## Crystals of two elements: minimum direct gap, volume per atom and density

The entries in the table are the minimum direct gap, volume per atom and density of 13 crystals of two elements, computed with RPBE in GPAW. No calculation enters the mean atomic mass. It follows from the formula of each crystal.

```
crystal            mean atomic mass (u)  minimum direct gap (eV)  volume per atom (Å³)  density (g/cm³)
AlAs (Pa-3)                        51.0                      0.3                 22.14             3.82
SiGe (P-6m2)                       50.4                      0.4                 22.55             3.71
Si5Sn (P3m1)                       43.2                      0.4                 23.24             3.09
Si7Sn (Amm2)                       39.4                      0.4                 22.62             2.89
PbS (rock salt)                   119.6                      0.6                 27.99             7.10
OsAs2 (Pnnm)                      113.4                      0.9                 17.63            10.68
PbTe (rock salt)                  167.4                      0.9                 36.56             7.60
TiO2 (Pa-3)                        26.6                      1.7                 10.02             4.41
CeO2 (fluorite)                    57.4                      1.9                 13.95             6.83
CaC2 (I4/mmm)                      21.4                      2.6                 16.91             2.10
TiO2 (P4_2/nmc)                    26.6                      2.7                 10.78             4.10
AlN (zinc blende)                  20.5                      3.8                 10.93             3.11
BeO (zinc blende)                  12.5                      7.1                  7.29             2.85
```

If the crystals are compared in pairs, the one with the larger minimum direct gap mostly has the smaller volume per atom. An exception is found in PbTe and AlAs, where the crystal with the larger minimum direct gap, PbTe (0.9 eV against 0.3 eV), has the larger volume per atom, 36.56 Å³ against 22.14 Å³. Averaged over the 4 crystals that contain oxygen, the volume per atom is 10.51 Å³. For the remaining crystals the mean is 22.29 Å³. The largest volume per atom in the table belongs to PbTe (36.56 Å³), the smallest to BeO (7.29 Å³).